Formation energy and density computed for a set of crystals of space group I4/m

For this entry we calculated the formation energy and density of 6 crystals of space group I4/m, using r2SCAN as implemented in the unnamed code.

| crystal | formation energy (eV/atom) | density (g/cm³) |
|---|---|---|
| Ba4CaO5 | −2.7940 | 5.6 |
| Ca2ZrHfO6 | −3.5576 | 5.7 |
| Ba4MgO5 | −2.6066 | 5.8 |
| Ba4SrO5 | −2.7898 | 5.8 |
| Sr2TiPbO6 | −2.6581 | 6.6 |
| Ba2SnPbO6 | −2.1831 | 7.8 |

Of all the entries, Ba2SnPbO6 has the highest density, at 7.8 g/cm³, and Ba4CaO5 has the lowest, at 5.6 g/cm³. Where the density is higher, the formation energy is usually higher too. An exception to watch for is Ca2ZrHfO6. Its density of 5.7 g/cm³ is above the 5.6 g/cm³ of Ba4CaO5, and still its formation energy (−3.5576 eV/atom) is lower than that of Ba4CaO5 (−2.7940 eV/atom). Look at Ba4MgO5 5.8 g/cm³, Ba4CaO5 5.6 g/cm³, Ba4SrO5 5.8 g/cm³. One element moves down its group each time, yet the density changes direction along the way.